Computed band gaps for a set of crystals that contain tin

Calculations with HSE03 in VASP provided the band gaps of 17 crystals that contain tin, which are presented in the following table. The crystal structures used in these calculations had previously been relaxed with r2SCAN. The column for mean atomic mass is derived from the chemical formulae rather than from the calculations.

| crystal | structure | mean atomic mass (u) | band gap (eV) |
|---|---|---|---|
| TiGe4SnO12 | C2 | 36 | 4.734 |
| Si2SnN4 | Pm | 33 | 3.342 |
| Ba2TiSnO6 | P4mm | 54 | 3.795 |
| Si4GeSnN8 | Pm | 30 | 4.029 |
| ZnSnN2 | Pmc2_1 | 53 | 1.096 |
| ZrSnPb2O6 | P4mm | 72 | 3.265 |
| GeSn | wurtzite | 96 | 0.000 |
| SnSiO4 | Cc | 35 | 4.594 |
| HfTiSn2O6 | Amm2 | 56 | 2.763 |
| Ti2SnPbO6 | P4/mmm | 52 | 2.051 |
| Sn3Te2Se | I4/mmm | 115 | 0.000 |
| ZrTiSn2S8 | C2/m | 53 | 0.810 |
| BaSrHfSnO6 | P4/mmm | 62 | 3.145 |
| Si7Sn9 | Cm | 79 | 0.292 |
| BaSr2Sn3O6 | C2 | 64 | 0.544 |
| PtSnSe4 | P2/m | 105 | 0.000 |
| WSn2 | P6_222 | 140 | 0.345 |

An inverse relation between band gap and mean atomic mass is apparent. Crystals whose band gap is larger generally have a lower mean atomic mass, though not in every case. ZrSnPb2O6 and ZrTiSn2S8 go against this tendency. ZrSnPb2O6 has the larger band gap of the two (3.265 eV against 0.810 eV). Yet its mean atomic mass is higher: 72 u against 53 u. Of the crystals in the table, 8 contain oxygen. Their band gap averages 3.111 eV, against 1.102 eV for the others. These calculations do not indicate whether each crystal can be produced. Some of the crystals considered exist only on paper.